Calculated formation energy, mean nearest-neighbour distance and density of states near the Fermi level for crystals of space group R3m that contain nitrogen

Here we have 10 crystals of space group R3m that contain nitrogen, and the table gives their formation energy, mean nearest-neighbour distance and density of states near the Fermi level as we calculate them with PBE in VASP.

| crystal | formation energy (eV/atom) | mean nearest-neighbour distance (Å) | DOS within 0.2 eV of the Fermi level (states/eV per atom) |
|---|---|---|---|
| Ge3N2 | 0.43 | 2.14 | 0.252 |
| HfTi3VN5 | −1.56 | 2.13 | 0.499 |
| B2SbN | 0.78 | 1.79 | 0.201 |
| In5Sb4N | 0.13 | 2.66 | 0.189 |
| CdSnN2 | 0.39 | 2.11 | 0.172 |
| ZrTi2MoN4 | −1.31 | 2.16 | 0.466 |
| HfWCN | −0.70 | 2.20 | 0.316 |
| TiMoN2 | −0.78 | 1.98 | 0.561 |
| NbMoCN | −0.46 | 2.14 | 0.394 |
| Al2Ga3As4N | −0.23 | 2.33 | 0.073 |

The formation energy runs from −1.56 eV/atom for HfTi3VN5 up to 0.78 eV/atom for B2SbN. The table shows a clear tendency. Crystals whose density of states near the Fermi level is higher mostly have a formation energy that is lower. Compare Ge3N2 with Al2Ga3As4N. With 0.252 states/eV per atom against 0.073 states/eV per atom, Ge3N2 has the higher density of states near the Fermi level, yet its formation energy of 0.43 eV/atom comes out higher than the −0.23 eV/atom we find for Al2Ga3As4N. We also see it for B2SbN compared with CdSnN2: B2SbN has the higher density of states near the Fermi level, 0.201 states/eV per atom to 0.172 states/eV per atom, while its formation energy of 0.78 eV/atom is higher than the 0.39 eV/atom we get for CdSnN2. The 3 crystals that contain titanium have a mean formation energy of −1.22 eV/atom, and the others have one of 0.05 eV/atom. These results leave open whether every crystal in the list can be made, and some of them exist only on paper.